In the table that follows, 17 crystals of space group I-4m2 are listed together with their Debye temperature, shear modulus and elastic constant C12, as calculated with PBE in VASP 6.6.1.

| crystal | elastic Debye temperature (K) | shear modulus (GPa) | C12 (GPa) |
|---|---|---|---|
| GeSnO4 | 469 | 60.1 | 72.1 |
| HfTiSiGeO8 | 600 | 92.2 | 93.9 |
| Hg3TeS2 | 143 | 12.8 | 26.0 |
| In3SbP2 | 242 | 25.1 | 23.9 |
| B3PN2 | 1441 | 249.0 | 50.3 |
| YNbSi2O8 | 663 | 89.8 | 52.2 |
| Cd3TeS2 | 189 | 15.2 | 27.5 |
| TiSi4C5 | 852 | 108.7 | 32.2 |
| ZrNiRuSi2 | 494 | 92.1 | 133.7 |
| Al3As2P | 424 | 42.2 | 27.6 |
| Zn5Te2SeS2 | 263 | 26.1 | 24.6 |
| Cd5Te2SeS2 | 181 | 15.0 | 25.6 |
| Zr2SiSnO8 | 509 | 63.3 | 96.8 |
| Cd3Te2S | 170 | 14.0 | 23.1 |
| YTaSi2O8 | 611 | 94.6 | 53.1 |
| LuNbSi2O8 | 611 | 94.6 | 54.4 |
| Zn3TeS2 | 284 | 27.6 | 25.8 |

At one end of the range lies B3PN2, with a Debye temperature of 1441 K, and at the other end lies Hg3TeS2, with a Debye temperature of 143 K. As a rule, though not without exceptions, the crystals with the higher shear moduli are also those with the higher Debye temperatures. The tendency does not hold for HfTiSiGeO8 and YNbSi2O8. Here HfTiSiGeO8 has the higher shear modulus (92.2 GPa, against 89.8 GPa for YNbSi2O8), but its Debye temperature, 600 K, is lower than the 663 K found for YNbSi2O8. In the series Zn3TeS2 284 K, Cd3TeS2 189 K, Hg3TeS2 143 K, in which a single element is replaced by the next one down its group, the Debye temperature falls at each step.